Crystals that contain scandium: band gap, mean nearest-neighbour distance and density

The table holds calculated band gap, mean nearest-neighbour distance and density. It covers 13 crystals that contain scandium. The calculations used PBE in CP2K. Unlike the other columns, the mean atomic mass follows from the formula.

```
crystal             structure  band gap (eV)  mean nearest-neighbour distance (Å)  mean atomic mass (u)  density (g/cm³)
Sc2GeSeS3                Imm2            0.5                                 2.50                 48.24             3.68
ScAl2InN4                R-3m            1.5                                 2.14                 33.72             5.39
ScBiO3       cubic perovskite            0.5                                 2.21                 60.39             7.37
ScAl3N4                    Pm            3.5                                 1.92                 22.74             3.27
ScPdSb           half-Heusler            0.3                                 2.77                 91.05             6.92
Sc2Cu3Ru3C2              P4mm            0.0                                 2.14                 60.78             7.53
ScGaO3                    R3m            1.9                                 2.05                 32.54             4.51
ScInPN                   P3m1            0.8                                 2.29                 51.19             4.27
ScPO4                I4_1/amd            4.4                                 1.66                 23.32             3.58
LaSc2F9                  Cmmm            5.8                                 2.07                 33.32             2.78
ScTlF4                 P4/mmm            4.5                                 2.21                 54.22             4.84
LaScPb                 I4/mmm            0.0                                 3.22                130.36             7.05
CsScWMoO8                P3m1            3.7                                 1.93                 48.80             3.87
```

The density is highest for Sc2Cu3Ru3C2, 7.53 g/cm³, and lowest for LaSc2F9, 2.78 g/cm³. There is a positive tendency. Where the density is higher, the mean atomic mass is mostly higher too. Compare ScAl2InN4 and ScInPN. The density of ScAl2InN4 is higher: 5.39 g/cm³ against 4.27 g/cm³. But its mean atomic mass is lower: 33.72 u against 51.19 u. Why is ScInPN less dense than ScAl2InN4 despite its heavier atoms? The volume per atom of ScInPN is 19.91 Å³. For ScAl2InN4 it is 10.38 Å³. Density equals mean atomic mass divided by volume per atom, and the volume difference outweighs the mass difference. The tendency also fails for ScGaO3 compared with Sc2GeSeS3. ScGaO3 has the higher density (4.51 g/cm³ against 3.68 g/cm³). Its mean atomic mass is nevertheless lower (32.54 u against 48.24 u). For Sc2GeSeS3 the mean atomic mass is higher than for ScGaO3. The density of Sc2GeSeS3 is nonetheless lower. This follows from the volumes per atom, 21.75 Å³ for Sc2GeSeS3 and 11.98 Å³ for ScGaO3. Band gaps calculated with PBE are usually smaller than measured ones. Expect PBE volumes to be slightly large and densities slightly low compared with measurement. A calculated result says nothing about synthesis. Some of these crystals are known only on paper.